The transverse speed of sound and estimated Vickers hardness of 8 crystals of space group R3m that contain antimony were computed at the MACE-MPA-0 level with MACE. The table below gives the results.

| crystal | transverse speed of sound (km/s) | estimated Vickers hardness (GPa) |
|---|---|---|
| Al3InSbAs3 | 2.40 | 3.7 |
| Ga4SbAsP2 | 2.64 | 5.0 |
| Al4SbAsP2 | 3.23 | 5.2 |
| InBSbAs | 1.93 | 3.1 |
| In4SbAsP2 | 2.02 | 3.1 |
| Al5SbAs4 | 2.89 | 4.8 |
| InBSb2 | 1.57 | 2.2 |
| Al4GaSb5 | 2.41 | 3.8 |

Across the table, the transverse speed of sound ranged from 1.57 km/s for InBSb2 to 3.23 km/s for Al4SbAsP2. The estimated Vickers hardness mostly rose with the transverse speed of sound across the table. An exception appeared between Al5SbAs4 and Ga4SbAsP2. The transverse speed of sound was 2.89 km/s for Al5SbAs4 and 2.64 km/s for Ga4SbAsP2, but the estimated Vickers hardness was 4.8 GPa and 5.0 GPa, so the estimated Vickers hardness of Al5SbAs4 was lower. Averaged over the 4 crystals that contain indium, the transverse speed of sound was 1.98 km/s, against 2.79 km/s for the rest.